The following table holds the formation energy and mean nearest-neighbour distance of 16 crystals that contain hafnium. All values come from calculations with mBEEF in VASP.

| crystal | structure | formation energy (eV/atom) | mean nearest-neighbour distance (Å) |
|---|---|---|---|
| ZrHf3N4 | P4/mmm | -1.83 | 2.240 |
| HfTi5Ga4 | P4/m | -0.46 | 2.610 |
| HfSiO4 | F-43m | -3.39 | 1.664 |
| HfSnS4 | I-4 | -0.91 | 2.386 |
| Hf3TaN4 | P4/mmm | -1.56 | 2.202 |
| HfNb5B4 | P4/m | -0.59 | 2.206 |
| ZrHf2VN4 | P3m1 | -1.52 | 2.196 |
| HfWO4 | P-42_1m | -2.71 | 1.980 |
| La2MgHfO6 | R3 | -3.67 | 2.118 |
| Hf6Ta | I4/mmm | 0.13 | 3.053 |
| HfTi2NiSi4 | Pm | -0.46 | 2.403 |
| Hf3Nb3B4 | Amm2 | -0.55 | 2.231 |
| HfNbO4 | P-42_1m | -3.20 | 2.021 |
| Zr2HfTiN2 | Amm2 | -1.31 | 2.172 |
| HfRhAs | half-Heusler | -1.13 | 2.593 |
| HfTiSi | P-62m | -0.72 | 2.630 |

Hf6Ta has the largest mean nearest-neighbour distance in the table (3.053 Å), and HfSiO4 has the smallest mean nearest-neighbour distance (1.664 Å). Sorting by formation energy, we find that the mean nearest-neighbour distance mostly rises along with it. A comparison of Hf3Nb3B4 and HfRhAs runs against this tendency. Hf3Nb3B4 has the higher formation energy of the two (-0.55 eV/atom against -1.13 eV/atom), while its mean nearest-neighbour distance (2.231 Å) is smaller than that of HfRhAs (2.593 Å). Calculations of this kind leave open whether each crystal can actually be made, and some of the crystals exist only on paper.